# Table of density, elastic constant C44 and elastic constant C33 for crystals that contain germanium

Calculations with PET-OMat-S in UPET gave density, elastic constant C44 and elastic constant C33 for 10 crystals that contain germanium, as tabulated below.

| crystal | structure | density (g/cm³) | C44 (GPa) | C33 (GPa) |
|---|---|---|---|---|
| VGaGeC | R3m | 5.4 | 27.84 | 177 |
| W2Mo2Si7Ge | P4mm | 8.3 | 160.95 | 445 |
| ZnAu2GeTe4 | I-4 | 7.0 | 24.02 | 56 |
| FeNiGe2 | P6/mmm | 7.5 | 60.25 | 239 |
| Zr3Ag4Ge2 | P-62m | 8.3 | 66.17 | 145 |
| Co3Ge2Se2 | R-3m | 7.5 | 59.87 | 155 |
| Os4Si3Ge | R3 | 13.5 | 60.96 | 365 |
| NiPd2IrGe2 | P4/nmm | 11.2 | 18.39 | 253 |
| SrCdGe | P-6m2 | 5.3 | 17.60 | 43 |
| Si4Ge7Sn3 | R3m | 4.6 | 32.60 | 121 |

Elastic constant C33 generally follows density: crystals whose density is higher mostly have a higher elastic constant C33. Zr3Ag4Ge2 and VGaGeC run against this tendency. Zr3Ag4Ge2 has the higher density, 8.3 g/cm³ against 5.4 g/cm³, yet its elastic constant C33 is lower: 145 GPa against 177 GPa. Density is highest for Os4Si3Ge (13.5 g/cm³) and lowest for Si4Ge7Sn3 (4.6 g/cm³).